# Status of the density and volume per atom calculations for crystals of space group C2/m that contain germanium

I have now computed density and volume per atom for 16 crystals of space group C2/m that contain germanium with PET-OMAD-S, running UPET, and the results are collected in the following table. I list the mean atomic mass for reference. It comes from the chemical formula, not from the calculations.

| crystal | mean atomic mass (u) | density (g/cm³) | volume per atom (Å³) |
|---|---|---|---|
| Ti2SiGe | 49.1 | 5.49 | 14.868 |
| WMoSi2Ge2 | 80.2 | 9.46 | 14.081 |
| Ge5Sn2S7 | 58.9 | 4.78 | 20.457 |
| Ge3SnC4 | 48.1 | 6.03 | 13.232 |
| RuGe | 86.8 | 9.68 | 14.899 |
| WSiGe | 94.9 | 11.13 | 14.147 |
| TiGe3O8 | 32.8 | 5.64 | 9.655 |
| SiGePb2 | 128.8 | 7.01 | 30.505 |
| Pt4SiGe | 146.8 | 15.40 | 15.829 |
| Ge3SnTe4 | 105.9 | 6.55 | 26.857 |
| SiGe2 | 57.8 | 4.42 | 21.715 |
| Ge5Sn2Se7 | 82.4 | 5.98 | 22.862 |
| CaLaAg4Ge4 | 90.1 | 7.48 | 20.009 |
| Si2GeC3 | 27.5 | 3.93 | 11.598 |
| Ge6Te3Se2S | 84.0 | 6.03 | 23.137 |
| Na2MgGeO4 | 25.9 | 4.16 | 10.323 |

SiGePb2 comes out with the largest volume per atom in the table, 30.505 Å³, while the smallest volume per atom, 9.655 Å³, belongs to TiGe3O8. As far as I can see, the mean atomic mass tends to follow the volume per atom: where the volume per atom is larger, the mean atomic mass is usually higher too. The trend fails for SiGe2 and WSiGe. SiGe2 leads in volume per atom, 21.715 Å³ to 14.147 Å³, and yet its mean atomic mass of 57.8 u is lower than the 94.9 u of WSiGe. I also found Ge6Te3Se2S and Pt4SiGe to go against the trend. The volume per atom of Ge6Te3Se2S is larger, at 23.137 Å³ compared with 15.829 Å³ for Pt4SiGe, but its mean atomic mass is lower, at 84.0 u against 146.8 u.